The table lists the minimum direct gaps of 11 crystals of space group R3m, calculated at the HSE03 level with the unnamed plane-wave code. All calculations were performed on structures previously relaxed at the r2SCAN level. The mean atomic mass is fixed by the chemical formula and therefore does not depend on the calculations.

| crystal | minimum direct gap (eV) | mean atomic mass (u) |
|---|---|---|
| Zn2Cd2HgS5 | 1.45 | 72 |
| ZrTiPb2O6 | 4.04 | 65 |
| InB3Sb2P2 | 0.55 | 57 |
| AlInP2 | 2.09 | 51 |
| AlGa3InP5 | 1.90 | 51 |
| Zn3GaInO6 | 2.57 | 43 |
| ScZn3InO6 | 2.81 | 41 |
| Zn3AlInO6 | 2.88 | 39 |
| Al5As2P2N | 0.55 | 36 |
| B5As2P2N | 0.60 | 28 |
| Li2HN | 3.79 | 7 |

The present results reveal no clear association between mean atomic mass and minimum direct gap. For the 5 entries that contain phosphorus, the mean minimum direct gap amounts to 1.14 eV, as against 2.92 eV for the rest.